### Elastic constant C12, volume per atom, transverse speed of sound and maximum zone-centre phonon frequency without LO shift calculated for crystals that contain carbon

For this part of the report, 18 crystals that contain carbon were calculated with PET-MAD-S 1.6 in UPET 0.3.1, and their elastic constant C12, volume per atom, transverse speed of sound and maximum zone-centre phonon frequency without LO shift are given in the table.

| crystal | structure | C12 (GPa) | volume per atom (Å³) | transverse speed of sound (km/s) | max. phonon at Γ, no LO shift (cm⁻¹) |
|---|---|---|---|---|---|
| Ti2VC3 | I4/mmm | 156.32 | 9.835 | 5.78 | 674.06 |
| Nb2WCN2 | P3m1 | 164.45 | 10.824 | 4.37 | 687.30 |
| Ta2NbW2C5 | R-3m | 168.01 | 10.841 | 3.25 | 656.74 |
| Ta3Al3C5 | P6_3/mmc | 155.16 | 11.168 | 3.91 | 885.49 |
| HfTa2CN2 | P3m1 | 139.50 | 11.233 | 2.92 | 611.39 |
| Ti2Si3C5 | R3m | 91.72 | 11.431 | 5.54 | 846.67 |
| TaNb2Si3C6 | P3m1 | 106.07 | 12.260 | 4.40 | 857.72 |
| WMoC | R3m | 198.75 | 12.264 | 2.84 | 623.69 |
| Hf2Si3C5 | R3m | 88.34 | 12.527 | 3.35 | 883.76 |
| HfSiC2 | P-4m2 | 83.18 | 12.851 | 2.88 | 749.03 |
| NbWC | P4/nmm | 208.09 | 13.071 | 3.29 | 693.62 |
| TaC | zinc blende | 178.15 | 13.976 | 2.64 | 639.26 |
| TiNbAlC | R3m | 65.77 | 14.229 | 4.39 | 658.10 |
| Ti4AlSbC2 | P-6m2 | 80.17 | 14.366 | 4.24 | 603.79 |
| Ti4InSnC2 | P-6m2 | 68.44 | 14.986 | 3.79 | 591.94 |
| Si2Ge2SnC | P3m1 | 51.70 | 19.445 | 3.40 | 741.89 |
| Sn5C3 | P-43m | 69.24 | 20.183 | 2.51 | 501.58 |
| MgSnCS | R3m | 45.65 | 20.535 | 2.58 | 672.50 |

The highest elastic constant C12 in the table was found for NbWC, at 208.09 GPa, while the lowest elastic constant C12 was that of MgSnCS, at 45.65 GPa. I found that a larger volume per atom usually went together with a lower elastic constant C12. This did not hold for NbWC and Ta3Al3C5. The volume per atom of NbWC was larger, 13.071 Å³ against 11.168 Å³, yet its elastic constant C12 was higher, 208.09 GPa against 155.16 GPa. The 4 crystals that contain tungsten had a mean elastic constant C12 of 184.82 GPa, while the mean for the remaining crystals was 98.53 GPa. TaNb2Si3C6 (12.260 Å³) and WMoC (12.264 Å³) were nearly matched in volume per atom, but not in elastic constant C12, where TaNb2Si3C6 had 106.07 GPa and WMoC had 198.75 GPa. Calculations like these said nothing about whether the crystals can all be made. Some of them have never been more than paper structures.